Crystals that contain titanium and their minimum direct gap, mean nearest-neighbour distance and density

Below you'll find 15 crystals that contain titanium with their minimum direct gap, mean nearest-neighbour distance and density. These are calculated values. The method was PW91, run in GPAW 26.7.0.

| crystal | structure | minimum direct gap (eV) | mean nearest-neighbour distance (Å) | density (g/cm³) |
|---|---|---|---|---|
| TiNiSn | half-Heusler | 1.188 | 2.572 | 7.14 |
| TiGeO4 | Cmmm | 1.198 | 1.929 | 4.99 |
| TiPbSO2 | P4mm | 1.481 | 2.154 | 6.20 |
| PbTiO3 | cubic perovskite | 1.644 | 2.147 | 8.08 |
| TiPtSi | half-Heusler | 1.717 | 2.556 | 8.76 |
| BaTiO3 | cubic perovskite | 1.894 | 2.179 | 5.94 |
| HfTiSn2O6 | Amm2 | 2.098 | 1.980 | 6.68 |
| SrCaZrTiO6 | F-43m | 2.452 | 2.146 | 4.62 |
| SrZrTiPbO6 | F-43m | 2.491 | 2.162 | 6.60 |
| TiO2 | P4_2/nmc | 2.537 | 1.895 | 4.35 |
| HfTiGe2O6 | Amm2 | 2.578 | 1.916 | 5.75 |
| HfTiPb2O6 | Amm2 | 2.805 | 2.028 | 8.76 |
| TiO2 | P3_121 | 3.430 | 1.820 | 2.20 |
| TiSi2O6 | C222 | 4.168 | 1.656 | 2.29 |
| TiSiO4 | I-4 | 4.237 | 1.667 | 1.84 |

Mean nearest-neighbour distance and minimum direct gap mostly move in opposite directions. Where the mean nearest-neighbour distance is larger, the minimum direct gap is usually smaller. SrZrTiPbO6 is one case that doesn't fit. Its mean nearest-neighbour distance of 2.162 Å is larger than the 1.929 Å of TiGeO4. Its minimum direct gap of 2.491 eV is larger than the 1.198 eV of TiGeO4. Only one element changes along HfTiGe2O6 2.578 eV, HfTiSn2O6 2.098 eV, HfTiPb2O6 2.805 eV, going down a group. The minimum direct gap doesn't rise or fall all the way.

Whether every crystal here can be made is a separate question. These calculations do not answer it, and some of the crystals exist only on paper.